Crystals of space group I-4m2: calculated mean nearest-neighbour distances

For this exercise we took 16 crystals of space group I-4m2 and calculated their mean nearest-neighbour distances with PBE, using VASP. The results are in the table. We did not calculate the mean atomic mass. It came straight from the formula of each crystal.

```json
[
  {"crystal": "ScSiGe", "mean atomic mass (u)": 48.56, "mean nearest-neighbour distance (Å)": 2.568},
  {"crystal": "GeSb2Te4", "mean atomic mass (u)": 118.08, "mean nearest-neighbour distance (Å)": 3.028},
  {"crystal": "Sc2GeTe2Se2", "mean atomic mass (u)": 82.24, "mean nearest-neighbour distance (Å)": 2.807},
  {"crystal": "GeBiSbTe4", "mean atomic mass (u)": 130.54, "mean nearest-neighbour distance (Å)": 3.049},
  {"crystal": "TiCu2Ag", "mean atomic mass (u)": 70.71, "mean nearest-neighbour distance (Å)": 2.714},
  {"crystal": "KNa3Cu4Mo4N8", "mean atomic mass (u)": 42.91, "mean nearest-neighbour distance (Å)": 2.145},
  {"crystal": "ZnCdTeSe", "mean atomic mass (u)": 96.09, "mean nearest-neighbour distance (Å)": 2.617},
  {"crystal": "MnFePt2", "mean atomic mass (u)": 125.24, "mean nearest-neighbour distance (Å)": 2.685},
  {"crystal": "EuLuCdHg", "mean atomic mass (u)": 159.98, "mean nearest-neighbour distance (Å)": 3.273},
  {"crystal": "HfTiSe4", "mean atomic mass (u)": 90.37, "mean nearest-neighbour distance (Å)": 2.581},
  {"crystal": "MgCd2Se3", "mean atomic mass (u)": 81.01, "mean nearest-neighbour distance (Å)": 2.641},
  {"crystal": "BaAgRhAs2", "mean atomic mass (u)": 99.59, "mean nearest-neighbour distance (Å)": 2.763},
  {"crystal": "Sc2AsPO8", "mean atomic mass (u)": 26.98, "mean nearest-neighbour distance (Å)": 1.726},
  {"crystal": "TiWMo2Si8", "mean atomic mass (u)": 54.02, "mean nearest-neighbour distance (Å)": 2.627},
  {"crystal": "Al5As2N3", "mean atomic mass (u)": 32.68, "mean nearest-neighbour distance (Å)": 2.100},
  {"crystal": "GaInGeSe4", "mean atomic mass (u)": 81.87, "mean nearest-neighbour distance (Å)": 2.648}
]
```

When we sorted the crystals by mean nearest-neighbour distance, the mean atomic mass mostly rose along with it: where the mean nearest-neighbour distance was larger, the mean atomic mass was usually higher too. Not all crystals followed this. Compared with ZnCdTeSe, TiCu2Ag had a larger mean nearest-neighbour distance, 2.714 Å against 2.617 Å, and still a lower mean atomic mass, 70.71 u against 96.09 u. Likewise, Sc2GeTe2Se2 had a larger mean nearest-neighbour distance than MnFePt2 (2.807 Å versus 2.685 Å). Its mean atomic mass, however, was lower: we obtained 82.24 u for Sc2GeTe2Se2 and 125.24 u for MnFePt2.